This page collects calculated values of maximum zone-centre phonon frequency without LO shift, volume per atom and density for 8 crystals that contain ruthenium. All calculations were carried out in VASP 6.6.1 with optB88-vdW.

| crystal | structure | max. phonon at Γ, no LO shift (cm⁻¹) | volume per atom (Å³) | density (g/cm³) |
|---|---|---|---|---|
| Ru4Si3Ge | R3 | 422.3 | 13.827 | 8.424 |
| AlRu2Mo | Heusler | 298.5 | 14.303 | 9.435 |
| RuSe2 | Pa-3 | 265.6 | 18.212 | 7.872 |
| RuSi2 | fluorite | 239.5 | 15.460 | 5.630 |
| RuTe2 | Pa-3 | 219.6 | 22.767 | 8.662 |
| RuSi | CsCl type | 204.7 | 12.816 | 8.367 |
| ZrRu | CsCl type | 180.3 | 17.422 | 9.164 |
| VRu | CsCl type | 42.5 | 13.524 | 9.332 |

Comparing the density with the maximum zone-centre phonon frequency without LO shift across the table reveals no consistent pattern. The maximum zone-centre phonon frequency without LO shift is highest for Ru4Si3Ge and lowest for VRu, with values of 422.3 cm⁻¹ and 42.5 cm⁻¹ respectively.